The table lists the shear modulus, elastic constant C13, mean nearest-neighbour distance and Poisson's ratio of 6 crystals that contain tantalum. All values were calculated with rev-vdW-DF2 in VASP 6.6.1.

| crystal | shear modulus (GPa) | C13 (GPa) | mean nearest-neighbour distance (Å) | Poisson's ratio |
|---|---|---|---|---|
| TaPtSe4 (P-3m1) | 25 | 20 | 2.568 | 0.247 |
| TaSe2 (CdI2 type) | 31 | 15 | 2.606 | 0.210 |
| TaS2 (CdI2 type) | 37 | 13 | 2.475 | 0.202 |
| TaWTe4 (P-6m2) | 28 | 13 | 2.771 | 0.213 |
| TiTaS4 (P-3m1) | 35 | 11 | 2.447 | 0.204 |
| TaCrS4 (P-6m2) | 31 | 9 | 2.390 | 0.260 |

The highest elastic constant C13 in the table belongs to TaPtSe4, at 20 GPa. The lowest belongs to TaCrS4, at 9 GPa. The mean nearest-neighbour distance and the elastic constant C13 tend to rise together. There may be exceptions. An exception is TaWTe4. Its mean nearest-neighbour distance of 2.771 Å is larger than the 2.568 Å of TaPtSe4. Its elastic constant C13 of 13 GPa is lower than the 20 GPa of TaPtSe4. Group the crystals by whether they contain sulfur. There are 3 that do, with a mean elastic constant C13 of 11 GPa. The others have a mean elastic constant C13 of 16 GPa.